# Crystals that contain indium: computed minimum optical phonon frequency, volume per atom, elastic constant C13 and density

The table lists minimum optical phonon frequency, volume per atom, elastic constant C13 and density for 12 crystals that contain indium, calculated at the PET-OMAD-S level with UPET.

| crystal | min. optical phonon at Γ (cm⁻¹) | volume per atom (Å³) | C13 (GPa) | density (g/cm³) |
|---|---|---|---|---|
| In3Sb2P (P3m1) | 30.0 | 31.36 | 28.1 | 5.463 |
| GaIn2SbN2 (P3m1) | 28.7 | 18.57 | 30.1 | 6.692 |
| Zn3In2 (R-3m) | 43.3 | 19.95 | 39.3 | 7.086 |
| InAu2Sb3 (P3m1) | 19.5 | 30.22 | 45.2 | 8.005 |
| InB4Sb5 (R3m) | 30.1 | 20.56 | 45.5 | 6.195 |
| Y4InPd4Bi (P4/m) | 57.9 | 21.66 | 68.8 | 8.470 |
| InAg2Au (P-3m1) | 58.7 | 18.13 | 82.1 | 12.077 |
| Y2ScInN4 (R-3m) | 94.7 | 13.04 | 87.9 | 6.268 |
| YSc3InN5 (R3m) | 92.8 | 12.03 | 90.5 | 5.639 |
| Sc4InN5 (R-3m) | 99.6 | 11.43 | 97.7 | 5.300 |
| Sc4InN5 (I4/m) | 167.6 | 11.42 | 113.4 | 5.303 |
| Sc6AlInN8 (P-42m) | 113.3 | 13.82 | 127.6 | 3.932 |

The minimum optical phonon frequencies span 19.5 cm⁻¹ (InAu2Sb3) to 167.6 cm⁻¹ (Sc4InN5 (I4/m)). A higher elastic constant C13 generally goes with a higher minimum optical phonon frequency across these crystals. InAu2Sb3 and In3Sb2P go against this tendency: InAu2Sb3 has the higher elastic constant C13 (45.2 GPa against 28.1 GPa), yet its minimum optical phonon frequency is lower (19.5 cm⁻¹ against 30.0 cm⁻¹). Averaged over the 5 crystals that contain scandium, the minimum optical phonon frequency is 113.6 cm⁻¹, compared with 38.3 cm⁻¹ for the rest.